For 12 films with (100) faces we calculated the surface energy and mean nearest-neighbour distance with PET-MAD-S 1.6, using UPET 0.3.1, and the results are collected in the following table.

\begin{tabular}{lrrrr}
\hline
crystal & crystal structure & film & surface energy (J/m²) & mean nearest-neighbour distance (Å) \\
\hline
MgSiN2(100) & Pna2\_1 & 13.3 Å & 2.047 & 1.786 \\
Sc4InN5(100) & C2/m & 4.6 Å & 3.559 & 2.013 \\
Si2GeC(100) & P-4m2 & 15.6 Å & 0.799 & 2.053 \\
ZrTiN2(100) & C2/m & 6.7 Å & 1.345 & 2.127 \\
In2BAsP2(100) & I-4m2 & 7.6 Å & 0.469 & 2.281 \\
PtIrSiGe(100) & Pmn2\_1 & 5.4 Å & 1.708 & 2.385 \\
In2CuPS2(100) & I-4m2 & 6.0 Å & 0.716 & 2.386 \\
AlGa4As5(100) & Imm2 & 6.0 Å & 0.764 & 2.438 \\
KNi2Se2(100) & I4/mmm & 3.9 Å & 0.329 & 2.454 \\
PdPtGe2(100) & Pmn2\_1 & 3.7 Å & 0.853 & 2.483 \\
RbLiSe(100) & P4/nmm & 11.4 Å & 0.396 & 2.814 \\
TaTe4(100) & P4/mcc & 6.6 Å & 0.099 & 2.840 \\
\hline
\end{tabular}

- TaTe4(100) has the largest mean nearest-neighbour distance here, 2.840 Å, while MgSiN2(100) has the smallest mean nearest-neighbour distance, 1.786 Å.
- On the whole, the mean nearest-neighbour distance goes down as the surface energy goes up: where the surface energy is higher, the mean nearest-neighbour distance tends to be smaller.
- The tendency does not hold everywhere. Compare PdPtGe2(100) and In2BAsP2(100): the surface energy is 0.853 J/m² for PdPtGe2(100) and 0.469 J/m² for In2BAsP2(100), while the mean nearest-neighbour distance is 2.483 Å for PdPtGe2(100) and 2.281 Å for In2BAsP2(100), so the mean nearest-neighbour distance of PdPtGe2(100) is larger.